### Calculated density of states near the Fermi level and maximum shift of a host atom of point defects in crystals that contain thorium

This table collects the calculated density of states near the Fermi level and maximum shift of a host atom of 14 point defects in crystals that contain thorium. The unnamed code serves for all calculations, which use PBEsol.

| crystal | crystal structure | defect | DOS within 0.4 eV of the Fermi level (states/eV per atom) | max. shift of a host atom (Å) |
|---|---|---|---|---|
| ThRhSi3 | I4mm | Th interstitial, cell of 26 atoms | 0.4 | 1.61 |
| ThAu | Cmcm | Au interstitial, cell of 25 atoms | 0.9 | 0.59 |
| ThPt2 | cubic Laves | Th vacancy, cell of 23 atoms | 0.6 | 0.55 |
| ThIr2Si2 | P4/nmm | B interstitial, cell of 31 atoms | 0.4 | 0.32 |
| ThAgPO | P4/nmm | F interstitial, cell of 33 atoms | 0.2 | 0.25 |
| ThLuAl6 | P-6m2 | Lu-on-Al antisite (12-fold site), cell of 24 atoms | 0.4 | 0.23 |
| ThRu2 | I4_1/amd | Th-on-Ru antisite, +1% biaxial strain in the (001) plane, cell of 24 atoms | 1.0 | 0.17 |
| ThAu2 | P6/mmm | Au-on-Th antisite, cell of 36 atoms | 0.7 | 0.16 |
| Th2AlH4 | I4/mcm | H vacancy, cell of 41 atoms | 0.3 | 0.13 |
| Th3LaZn2 | Fmm2 | Zn vacancy, cell of 23 atoms | 1.2 | 0.12 |
| ThTc2Si2 | I4/mmm | Si-on-Tc antisite, +1.6% biaxial strain in the (001) plane, cell of 25 atoms | 0.8 | 0.12 |
| ThIrSi3 | I4mm | H interstitial, −2% biaxial strain in the (001) plane, cell of 26 atoms | 0.4 | 0.10 |
| ThRu2Ge2 | I4/mmm | Th vacancy, cell of 24 atoms | 0.6 | 0.07 |
| ThCu2H2 | P6/mmm | H vacancy, cell of 29 atoms | 0.5 | 0.06 |

With 1.61 Å, the Th interstitial in ThRhSi3 reaches the largest maximum shift of a host atom of the set. The H vacancy in ThCu2H2 marks the other end with 0.06 Å. No systematic connection between maximum shift of a host atom and density of states near the Fermi level appears in these data.